## Crystals that contain sulfur: minimum direct gap, static permittivity and refractive index

For this exercise I calculated the minimum direct gap, static permittivity and refractive index of 18 crystals that contain sulfur with r2SCAN, running the unnamed code, and collected the results in the table below. The formula alone fixes the mean atomic mass, so this column does not depend on the calculations.

```
crystal      structure  minimum direct gap (eV)  static relative permittivity  long-wavelength refractive index  mean atomic mass (u)
LiInS2          Pna2_1                     2.76                          7.53                             2.141                 46.47
Sc2S3             C2/m                     1.66                         18.52                             2.675                 37.22
Na3Y3Se5S           Cm                     2.77                         12.79                             2.293                 63.55
KYS2              R-3m                     3.45                         10.87                             2.103                 48.03
Li2Al2SeS3          C2                     3.84                          6.61                             2.037                 30.37
NaAlS2           I-42d                     4.36                          7.11                             1.938                 28.52
Zn3CdS4          P-43m                     2.30                          8.79                             2.338                 54.60
KInS2           I4/mcm                     2.75                          8.44                             2.128                 54.51
Ba2HfS4         I4/mmm                     1.33                         31.29                             2.467                 83.06
MgS               P3m1                     4.14                          6.26                             1.939                 28.18
Be3CdSeS3          R3m                     1.46                          8.75                             2.345                 39.32
SrLi2SnS4        I-42m                     2.98                          9.92                             2.157                 43.56
Ga2TeSeS            Cc                     2.35                          8.64                             2.464                 75.62
Sr2Li2SeSF2       P4mm                     3.89                         10.02                             1.910                 42.27
Na2SO4            Fddd                     5.96                          5.30                             1.480                 20.29
CdS                R3m                     1.58                          9.00                             2.334                 72.23
Zn3CdSeS3           Cm                     2.08                          8.85                             2.372                 60.46
LaNbS4          I4_1/a                     1.58                         21.14                             2.758                 60.01
```

The minimum direct gap ranges from 1.33 eV for Ba2HfS4 up to 5.96 eV for Na2SO4. Crystals with a higher refractive index mostly have a smaller minimum direct gap. There are exceptions, such as Ga2TeSeS and CdS: Ga2TeSeS has the higher refractive index (2.464 against 2.334), yet its minimum direct gap is larger (2.35 eV against 1.58 eV). The 3 crystals that contain sodium have a mean minimum direct gap of 4.36 eV. For the others the mean is 2.54 eV.